**Calculated density, Poisson's ratio, transverse speed of sound and longitudinal speed of sound for crystals that contain chlorine**

Listed here are 14 crystals that contain chlorine and their density, Poisson's ratio, transverse speed of sound and longitudinal speed of sound, each value calculated by UPET with PET-OMat-S.

<table>
<tr><th>crystal</th><th>structure</th><th>density (g/cm³)</th><th>Poisson's ratio</th><th>transverse speed of sound (km/s)</th><th>longitudinal speed of sound (km/s)</th></tr>
<tr><td>CaMgAsCl</td><td>Pmm2</td><td>2.9</td><td>0.2393</td><td>2.80</td><td>4.783</td></tr>
<tr><td>CsRbInAgCl6</td><td>F-43m</td><td>3.6</td><td>0.3401</td><td>1.56</td><td>3.175</td></tr>
<tr><td>LiCl</td><td>rock salt</td><td>2.1</td><td>0.2366</td><td>3.15</td><td>5.359</td></tr>
<tr><td>GePbCl4</td><td>R-3m</td><td>4.4</td><td>0.4196</td><td>1.25</td><td>3.356</td></tr>
<tr><td>K2Na2PCl</td><td>Pmn2_1</td><td>1.8</td><td>0.2850</td><td>1.94</td><td>3.540</td></tr>
<tr><td>AgHgSCl</td><td>Pmma</td><td>5.7</td><td>0.3883</td><td>1.01</td><td>2.370</td></tr>
<tr><td>Cu6TeSCl2</td><td>C2</td><td>5.5</td><td>0.3920</td><td>1.64</td><td>3.882</td></tr>
<tr><td>KNa2Cl3</td><td>Immm</td><td>2.0</td><td>0.2633</td><td>2.35</td><td>4.141</td></tr>
<tr><td>Cd4Sb6ICl</td><td>C2</td><td>5.4</td><td>0.2695</td><td>1.45</td><td>2.586</td></tr>
<tr><td>MgCdPCl</td><td>Pmm2</td><td>3.1</td><td>0.3026</td><td>2.07</td><td>3.894</td></tr>
<tr><td>Rb3BrCl2</td><td>P-3m1</td><td>3.3</td><td>0.2996</td><td>1.45</td><td>2.714</td></tr>
<tr><td>Sr3PCl3</td><td>Pm-3m</td><td>3.0</td><td>0.2336</td><td>2.72</td><td>4.610</td></tr>
<tr><td>CsGeBr2Cl</td><td>Cm</td><td>3.6</td><td>0.2353</td><td>1.22</td><td>2.081</td></tr>
<tr><td>Cs2HfPCl</td><td>P-6m2</td><td>4.2</td><td>0.3883</td><td>1.24</td><td>2.899</td></tr>
</table>

On the whole, density runs against transverse speed of sound: the higher the transverse speed of sound, the lower the density, with exceptions. One exception: the transverse speed of sound of Cu6TeSCl2 is higher than that of CsGeBr2Cl, 1.64 km/s against 1.22 km/s, yet its density, 5.5 g/cm³, is higher than 3.6 g/cm³.